Maximum shift of a host atom and defect formation energy of point defects in crystals that contain scandium, calculated values

The following table holds 10 point defects in crystals that contain scandium together with their maximum shift of a host atom and defect formation energy, all calculated by me with SevenNet-0 in SevenNet.

| crystal | crystal structure | defect | max. shift of a host atom (Å) | defect formation energy (eV) |
|---|---|---|---|---|
| YScCo4B4 | P4/mmm | Y-on-Co antisite, cell of 40 atoms | 0.66 | 3.09 |
| ScInS3 | P6_3/mmc | In interstitial, cell of 31 atoms | 1.32 | −0.09 |
| LuScSi2O7 | C2 | O vacancy (site 4 of 4), cell of 32 atoms | 0.26 | 6.70 |
| Sc5In2N7 | C2/m | N vacancy (next to 1 In and 5 Sc), cell of 41 atoms | 0.35 | 3.44 |
| ScIr2 | cubic Laves | Ir-on-Sc antisite, cell of 24 atoms | 0.23 | 1.01 |
| Sc2GaInO6 | R3 | Sc interstitial, cell of 41 atoms | 0.72 | 0.35 |
| ScTaO4 | Cmmm | O vacancy (next to 1 Sc and 2 Ta), −1.6% biaxial strain in the (001) plane, cell of 23 atoms | 0.21 | 5.48 |
| ScZrHg6 | P-6m2 | Zr-on-Hg antisite (site 1 of 2), cell of 24 atoms | 0.24 | −0.15 |
| ScIn3 | Cu3Au type | O interstitial, cell of 33 atoms | 0.30 | −3.10 |
| Sc4GaInN6 | C2/m | Sc vacancy (site 2 of 2), cell of 23 atoms | 0.45 | 7.97 |

Sorting the crystals by defect formation energy does not bring their maximum shift of a host atom into any recognisable order. Among these crystals, the maximum shift of a host atom of the In interstitial in ScInS3 is largest, at 1.32 Å, while that of the O vacancy in ScTaO4 is smallest, at 0.21 Å.

Each defect is neutral, and any atom added or removed is exchanged with its pure element.